# Net spin moment per atom, degree of spin polarisation near the Fermi level and density of states near the Fermi level for a set of crystals of space group P3m1

The table below lists net spin moment per atom, degree of spin polarisation near the Fermi level and density of states near the Fermi level for 15 crystals of space group P3m1. All values were calculated at the SCAN level with VASP. The crystal structures had been relaxed with PBE before these calculations.

```
crystal    net moment per atom (μB)  degree of spin polarisation (%)  DOS within 0.2 eV of the Fermi level (states/eV per atom)
YScTi2O6                      0.200                            99.99                                                      0.359
FeNi                          1.713                            66.41                                                      0.823
Fe2NiPt                       1.729                            65.49                                                      0.904
MnFe2Ni                       2.309                            54.70                                                      0.926
YbMnCrBi2                     0.103                            51.00                                                      0.423
Co7SiGe                       1.185                            46.61                                                      0.667
MnRhBiAs                      1.068                            46.12                                                      0.343
MnFe2Co                       2.502                            45.94                                                      1.014
TaCoRe                        0.722                            37.04                                                      0.704
NiAg2Pt                       0.289                            30.88                                                      0.471
FeRhBiAs                      0.718                            19.83                                                      0.695
TaCrCo                        1.271                            11.16                                                      0.771
TaCrN2                        0.373                             3.78                                                      0.382
Co2NCl                        0.981                             0.80                                                      0.950
TaCoMo                        0.744                             0.57                                                      0.927
```

MnFe2Co has the largest net spin moment per atom in this set (2.502 μB). The smallest value is that of YbMnCrBi2 (0.103 μB). The density of states near the Fermi level and the net spin moment per atom broadly rise together: a higher density of states near the Fermi level usually comes with a larger net spin moment per atom. A counterexample is NiAg2Pt against MnRhBiAs: its density of states near the Fermi level is higher (0.471 states/eV per atom against 0.343 states/eV per atom), but its net spin moment per atom of 0.289 μB is smaller than the 1.068 μB of MnRhBiAs. The mean net spin moment per atom is 1.794 μB over the 5 crystals that contain iron and 0.694 μB over all other entries.